Crystals that contain bismuth: maximum atomic spin moments

Below are the maximum atomic spin moments of 15 crystals that contain bismuth. They come from HSE06 calculations in VASP. Structural relaxation was done separately, with r2SCAN. Unlike the other columns, the mean atomic mass needs no calculation. The formula gives it.

| crystal | mean atomic mass (u) | max. spin moment of an atom (μB) |
|---|---|---|
| KMnBi (P4/nmm) | 101.0 | 4.40 |
| RbMnBi (P4/nmm) | 116.5 | 4.42 |
| CsMnBi (P4/nmm) | 132.3 | 4.43 |
| CrBiO3 (R3c) | 61.8 | 2.82 |
| NiBiO3 (Imma) | 63.1 | 1.23 |
| FeRuBi2O6 (C2/m) | 67.1 | 4.21 |
| Cr2TlBiO6 (Pmm2) | 61.3 | 2.11 |
| AlFeBi2O6 (R3) | 59.7 | 4.19 |
| LuFe2BiO6 (P4/mmm) | 59.2 | 4.27 |
| NaMnBi (P4/nmm) | 95.6 | 4.34 |
| Cu3BiO4 (I-42m) | 58.0 | 0.61 |
| KRu2BiO6 (Imm2) | 54.6 | 1.43 |
| SrMn2BiO6 (I4mm) | 50.2 | 3.48 |
| AlRuBi2O6 (R-3) | 64.2 | 0.76 |
| RbV2BiO6 (I-42m) | 49.2 | 1.16 |

Mean atomic mass and maximum atomic spin moment mostly rise together. A higher mean atomic mass usually comes with a larger maximum atomic spin moment. An exception is AlRuBi2O6. Its mean atomic mass of 64.2 u is higher than the 50.2 u of SrMn2BiO6. Its maximum atomic spin moment of 0.76 μB is smaller than the 3.48 μB of SrMn2BiO6. The largest maximum atomic spin moment in the table belongs to CsMnBi (4.43 μB). The smallest maximum atomic spin moment belongs to Cu3BiO4 (0.61 μB). On average, the maximum atomic spin moment is 2.39 μB for the 11 crystals that contain oxygen. For the rest, it is 4.40 μB. Consider NaMnBi 4.34 μB, KMnBi 4.40 μB, RbMnBi 4.42 μB, CsMnBi 4.43 μB. Here one element is replaced by the next one down its group. Each step raises the maximum atomic spin moment.